**Table of minimum direct gap, effective hole mass and effective electron mass for crystals that contain sulfur**

Calculated values of the minimum direct gap, effective hole mass and effective electron mass follow for 10 crystals that contain sulfur. The method is PBE+U, and the program is VASP. The crystal structures had been relaxed with PBEsol beforehand. Mean atomic masses are obtained from the formulas, independently of any calculation.

\begin{tabular}{lrrrr}
\hline
crystal & minimum direct gap (eV) & hole mass (mₑ) & electron mass (mₑ) & mean atomic mass (u) \\
\hline
Mg2SeSO8 (Amm2) & 3.724 & 2.16 & 0.684 & 24 \\
ZnBe3Se2S2 (R3m) & 2.914 & 0.45 & 0.383 & 39 \\
Cd2SeSO8 (Amm2) & 2.597 & 1.59 & 0.416 & 39 \\
ZnS (P6\_3mc) & 2.582 & 0.44 & 0.194 & 49 \\
MgPbSeS (P3m1) & 1.798 & 0.60 & 0.430 & 86 \\
CdZnS2 (P3m1) & 1.489 & 0.47 & 0.162 & 60 \\
ZnPbSeS (P3m1) & 1.477 & 0.56 & 0.378 & 96 \\
CdS (P6\_3mc) & 1.185 & 0.32 & 0.128 & 72 \\
W3MoS12 (P4) & 0.899 & 3.86 & 0.384 & 65 \\
HgPbSeS (P3m1) & 0.509 & 0.73 & 0.106 & 130 \\
\hline
\end{tabular}

A larger minimum direct gap generally goes with a lower mean atomic mass. MgPbSeS and W3MoS12 run against this tendency. MgPbSeS has the larger minimum direct gap, 1.798 eV against 0.899 eV, but its mean atomic mass, 86 u, is higher than the 65 u of W3MoS12.